Point defects in crystals that contain tellurium, computed change in volume per atom and substitution energy

12 point defects in crystals that contain tellurium are listed below with their change in volume per atom and substitution energy. All values were calculated with PBE in Quantum ESPRESSO 7.5.

| crystal | crystal structure | defect | change in volume (%) | substitution energy (eV) |
|---|---|---|---|---|
| Cd3HgTe4 | R3m | P-doped, cell of 32 atoms | -2.281 | 1.47 |
| Cd4Te3Se | P3m1 | S-doped, cell of 32 atoms | -2.042 | -0.24 |
| HgTe | P3_121 | In-doped, cell of 24 atoms | -2.019 | 0.06 |
| GeSnTeS | R3m | Al-doped, cell of 28 atoms | -1.702 | 0.13 |
| Cd2TeSe | P3m1 | As-doped, cell of 36 atoms | -1.403 | 1.35 |
| Hg2TeSe | P3m1 | Zn-doped, cell of 36 atoms | -1.368 | -0.75 |
| MgMn2Te3 | P-3m1 | Cu-doped, cell of 36 atoms | -0.935 | 0.59 |
| BaCd2TeC | P3m1 | Sb-doped, cell of 30 atoms | -0.457 | 1.25 |
| PtTeSe | P-3m1 | Rh-doped, cell of 24 atoms | -0.402 | -0.10 |
| MgCdTe2 | P3m1 | Sb-doped, cell of 36 atoms | 0.028 | 2.15 |
| RuTe2 | Pa-3 | I-doped, cell of 24 atoms | 0.203 | 0.79 |
| ZnTe | zinc blende | In-doped, cell of 32 atoms | 2.599 | 1.18 |

Of all entries, In-doped ZnTe shows the largest change in volume per atom (2.599 %) and P-doped Cd3HgTe4 the smallest change in volume per atom (-2.281 %). The change in volume per atom and the substitution energy show no consistent connection here. Of the listed crystals, 3 contain mercury. Their mean change in volume per atom is -1.889 %, against -0.457 % for the remainder.

Defect energies are for neutral defects and for atoms exchanged with the pure elements.